## Elemental crystals: density and volume per atom

The table below lists density and volume per atom for 12 elemental crystals, calculated with RPBE in VASP.

\begin{tabular}{lrr}
\hline
crystal & density (g/cm³) & volume per atom (Å³) \\
\hline
Pt (Pm-3n) & 19.62 & 16.51 \\
Ta (Fddd) & 15.80 & 19.02 \\
Au (Pm-3m) & 15.22 & 21.49 \\
Ru (P6/mmm) & 11.71 & 14.33 \\
Pb (bcc) & 10.36 & 33.22 \\
Sn (hcp) & 6.90 & 28.56 \\
Sb (Fddd) & 6.69 & 30.21 \\
In (Pm-3n) & 6.44 & 29.61 \\
Ga (Pm-3m) & 5.47 & 21.15 \\
B (Pm-3m) & 2.64 & 6.79 \\
P (diamond) & 2.44 & 21.12 \\
Al (diamond) & 1.58 & 28.29 \\
\hline
\end{tabular}

Of all entries, Pb shows the largest volume per atom and B the smallest: 33.22 Å³ against 6.79 Å³. No clear link between volume per atom and density appears in these data. Density is the mean atomic mass divided by the volume per atom. With mass in u and volume in Å³, multiplying by 1.6605 gives g/cm³. Au (volume per atom 21.49 Å³, density 15.22 g/cm³) and Ga (volume per atom 21.15 Å³, density 5.47 g/cm³) match closely in volume per atom but not in density.

RPBE typically overestimates volumes slightly, so the resulting densities are slightly low.